# Crystals of space group Cmcm that contain oxygen: shear modulus, Poisson's ratio and band gap

So what's in the table: 11 crystals of space group Cmcm that contain oxygen, with shear modulus, Poisson's ratio and band gap for each, worked out using PBEsol in the unnamed plane-wave code.

```
crystal   shear modulus (GPa)  Poisson's ratio  band gap (eV)
Ti2AlO5                    81             0.31           0.00
CaRuO3                     86             0.29           0.00
NiMoO4                     45             0.25           0.62
CaTeO4                     21             0.31           2.22
BaZnO2                     48             0.30           2.28
Li2CrO4                    27             0.29           2.47
SrBiIO2                    23             0.27           2.78
TiAl2O5                    99             0.28           3.02
SrBiBrO2                   22             0.28           3.11
SrBiClO2                   16             0.34           3.33
Al2SiO5                   122             0.27           5.60
```

There's no obvious trend connecting band gap with Poisson's ratio in these data. In the series SrBiClO2 3.33 eV, SrBiBrO2 3.11 eV, SrBiIO2 2.78 eV, one element moves down its group, and band gap decreases every time.